### Table of surface energy and work function for films with (110) faces

I calculated the surface energy and work function of 11 films with (110) faces with PBEsol in VASP, and the table below lists the results.

```
crystal         crystal structure    film  surface energy (J/m²)  work function (eV)
YZnPt(110)                   I4mm   5.0 Å                  0.960                 3.3
In4Cu(110)                   Ccce   5.5 Å                  0.537                 4.2
NiPd(110)                  P4/mmm   7.5 Å                  2.086                 5.1
NbNiSi(110)          half-Heusler   6.0 Å                  2.127                 4.6
Al2RhOs(110)              Heusler   4.2 Å                  2.680                 4.9
MnCoNi2(110)                F-43m   5.9 Å                  2.261                 4.9
AlCoAg(110)                  I4mm  12.2 Å                  1.736                 4.7
Pd(110)                       fcc   6.8 Å                  1.965                 4.8
ScVAl2(110)                  Pmmm   4.6 Å                  1.488                 3.9
Ni3Sn2Bi2(110)               C2/m   3.9 Å                  0.893                 4.1
IrSn2(110)               fluorite   4.5 Å                  1.044                 4.6
```

- Al2RhOs(110) has the highest surface energy in the table (2.680 J/m²), and In4Cu(110) has the lowest surface energy (0.537 J/m²).
- The surface energy and the work function tend to rise together in this table, although a few rows break the pattern.
- One exception is YZnPt(110): its surface energy is higher than that of In4Cu(110) (0.960 J/m² against 0.537 J/m²), yet its work function is smaller (3.3 eV against 4.2 eV).